We used VASP with HLE17 to calculate the effective hole mass and band gap of 12 crystals of three elements, and the table summarizes what came out. Before the calculations, the structures were relaxed with a different method, r2SCAN.

| crystal | structure | hole mass (mₑ) | band gap (eV) |
|---|---|---|---|
| TaInPt | half-Heusler | 0.122 | 0.3 |
| TaTlPt | half-Heusler | 0.127 | 0.4 |
| TiZnN2 | P3m1 | 0.452 | 1.3 |
| Sr2CaTe3 | P-3m1 | 0.453 | 2.5 |
| Ca2MgTe3 | P-3m1 | 0.461 | 2.3 |
| Ca2MgSe3 | P-3m1 | 0.554 | 3.0 |
| Si4GeC5 | P3m1 | 0.564 | 2.5 |
| Ba6GeO8 | Fm-3m | 1.398 | 2.1 |
| Hf2CN4 | P-3m1 | 1.546 | 2.7 |
| NbBiO4 | Cmc2_1 | 1.700 | 2.5 |
| ScNbO4 | I4_1/a | 2.050 | 3.4 |
| AgBO2 | I-42d | 2.352 | 2.6 |

At one end of the range sits AgBO2, whose effective hole mass is 2.352 mₑ, and at the other end sits TaInPt, with 0.122 mₑ. As a rule, though not in every case, the crystals with a larger effective hole mass are also those with a larger band gap.

NbBiO4 and Ca2MgSe3 go against this tendency: with an effective hole mass of 1.700 mₑ, NbBiO4 exceeds Ca2MgSe3 (0.554 mₑ) in this respect, yet its band gap, 2.5 eV, is smaller than that of Ca2MgSe3, 3.0 eV. The 4 crystals that contain oxygen have a mean effective hole mass of 1.875 mₑ, compared with 0.535 mₑ for the others.